# Crystals with the rock-salt structure and their calculated Fermi velocity and lattice parameter a

The table below lists the Fermi velocity and lattice parameter a of 8 crystals with the rock-salt structure, as calculated with PBE+D3(BJ) in Quantum ESPRESSO. No calculation is needed for the mean atomic mass, since it follows from the formula alone.

```
crystal  mean Fermi velocity (×10⁵ m/s)   a (Å)  mean atomic mass (u)
SbTe                               13.4  6.2312                 124.7
GaSe                               10.0  5.4496                  74.3
InTe                               10.0  6.1807                 121.2
AlSb                                8.9  5.6797                  74.4
InS                                 7.7  5.6142                  73.4
GeC                                 6.8  4.3425                  42.3
HgS                                 5.6  5.4846                 116.3
HgO                                 3.2  4.8889                 108.3
```

The highest Fermi velocity in this set belongs to SbTe (13.4 ×10⁵ m/s), and the lowest Fermi velocity belongs to HgO (3.2 ×10⁵ m/s). In general, a higher Fermi velocity goes along with a larger lattice parameter a in these crystals, with some exceptions. The comparison between GaSe and InS departs from this pattern, since GaSe has the higher Fermi velocity, 10.0 ×10⁵ m/s against 7.7 ×10⁵ m/s, while its lattice parameter a is smaller, 5.4496 Å against 5.6142 Å.